For 8 point defects in crystals that contain platinum, the substitution energy, density of states near the Fermi level and change in volume per atom given here were obtained from r2SCAN calculations carried out with the unnamed code.

| crystal | crystal structure | defect | substitution energy (eV) | DOS within 0.4 eV of the Fermi level (states/eV per atom) | change in volume (%) |
|---|---|---|---|---|---|
| CoPtO2 | R-3m | Cl-doped, cell of 28 atoms | 4.074 | 0.392 | 3.99 |
| Ti3PtSi4 | Pm | W-doped, cell of 32 atoms | 1.645 | 0.547 | -0.26 |
| Al3Pt2 | P-3m1 | Sn-doped, cell of 45 atoms | 1.466 | 0.171 | 1.04 |
| BaPtSi3 | I4mm | Au-doped, cell of 25 atoms | 1.216 | 0.307 | 1.02 |
| CuPt | R-3m | Ag-doped, cell of 32 atoms | 0.797 | 0.460 | 0.38 |
| Pt3Rh | P4/mmm | Pd-doped, +2.4% biaxial strain in the (001) plane, cell of 32 atoms | 0.034 | 1.557 | -0.09 |
| ThLaPt4Si4 | Cmmm | As-doped, cell of 30 atoms | -0.425 | 0.371 | 2.76 |
| Pt | fcc | Mg-doped, cell of 27 atoms | -2.717 | 1.287 | -0.18 |

The density of states near the Fermi level ranges from 0.171 states/eV per atom for Sn-doped Al3Pt2 up to 1.557 states/eV per atom for Pd-doped Pt3Rh. There is a general tendency for the change in volume per atom to be smaller in crystals whose density of states near the Fermi level is higher. The tendency does not hold for every pair. Cl-doped CoPtO2 has the higher density of states near the Fermi level (0.392 states/eV per atom against 0.171 states/eV per atom for Sn-doped Al3Pt2), yet its change in volume per atom of 3.99 % is larger than that of Sn-doped Al3Pt2, at 1.04 %. Pd-doped Pt3Rh and W-doped Ti3PtSi4 likewise depart from the tendency, since Pd-doped Pt3Rh has the higher density of states near the Fermi level (1.557 states/eV per atom versus 0.547 states/eV per atom) while its change in volume per atom of -0.09 % is larger than the -0.26 % found for W-doped Ti3PtSi4. The defects are neutral, and their energies refer to atoms exchanged with the pure elements.